# Computed density and band gap for a set of crystals of space group R3 that contain oxygen

The following table contains calculated values of density and band gap for 8 crystals of space group R3 that contain oxygen. The calculations were carried out in CP2K 2026.2 with PBE.

| crystal | density (g/cm³) | band gap (eV) |
|---|---|---|
| TiAl3O6 | 4.01 | 0.000 |
| Sc2AlRuO6 | 4.86 | 0.000 |
| InFe2BiO6 | 7.16 | 0.881 |
| Na2HfMoO6 | 5.61 | 1.681 |
| V2InTlO6 | 3.46 | 1.779 |
| Na2TiMoO6 | 4.01 | 2.019 |
| Al3Ga3WO12 | 5.90 | 3.031 |
| Y2AlInO6 | 5.43 | 3.295 |

The density does not follow the band gap in any clear way for the crystals listed here. For InFe2BiO6, the density is highest in the table, at 7.16 g/cm³. For V2InTlO6, it is lowest, at 3.46 g/cm³.